Calculated Fermi velocity and density of states near the Fermi level of crystals with the Heusler structure that contain tungsten

The table lists the Fermi velocity and density of states near the Fermi level of 6 crystals with the Heusler structure that contain tungsten, calculated with WC in FLEUR. The crystal structures were relaxed beforehand with PBE. Mean atomic masses are taken from the formulas, not from the calculations.

| crystal | mean atomic mass (u) | mean Fermi velocity (×10⁵ m/s) | DOS within 0.2 eV of the Fermi level (states/eV per atom) |
|---|---|---|---|
| AlFe2W | 80.63 | 1.849 | 0.804 |
| Mn2AlW | 80.17 | 2.288 | 0.787 |
| AlRu2W | 103.24 | 2.459 | 1.028 |
| Ni2WSb | 105.75 | 2.482 | 1.323 |
| AlOs2W | 147.82 | 3.346 | 0.704 |
| GaCoW2 | 124.08 | 3.402 | 0.934 |

No crystal in the table exceeds the density of states near the Fermi level of Ni2WSb, which is 1.323 states/eV per atom. None falls below that of AlOs2W, which is 0.704 states/eV per atom. No clear relation between density of states near the Fermi level and Fermi velocity is apparent in this table.